**Volume per atom and density of states near the Fermi level computed for a set of crystals that contain germanium**

The volume per atom and density of states near the Fermi level given here for 8 crystals that contain germanium are results of optPBE-vdW calculations run in VASP 6.6.1.

| crystal | structure | volume per atom (Å³) | DOS within 0.2 eV of the Fermi level (states/eV per atom) |
|---|---|---|---|
| ScInGe2Te5 | P3m1 | 30.35 | 0.165 |
| SiGe3Sn2 | P3m1 | 27.53 | 0.072 |
| Ge3Sn | P-4m2 | 27.20 | 0.078 |
| Ti6SiGe2 | P-62m | 16.32 | 0.614 |
| Ti2NbSi4Ge2 | C222 | 15.22 | 0.334 |
| Ti2MoSi4Ge2 | C222 | 14.78 | 0.324 |
| NiGe | P6/mmm | 14.63 | 0.706 |
| NiGe | Pnma | 13.94 | 0.338 |

Crystals with a higher density of states near the Fermi level tend to have a smaller volume per atom. The tendency does not hold for Ti6SiGe2 and Ti2MoSi4Ge2. Although Ti6SiGe2 has a higher density of states near the Fermi level, 0.614 states/eV per atom against 0.324 states/eV per atom, its volume per atom of 16.32 Å³ is larger than the 14.78 Å³ of Ti2MoSi4Ge2. Of all entries, NiGe (P6/mmm) has the highest density of states near the Fermi level (0.706 states/eV per atom) and SiGe3Sn2 the lowest density of states near the Fermi level (0.072 states/eV per atom).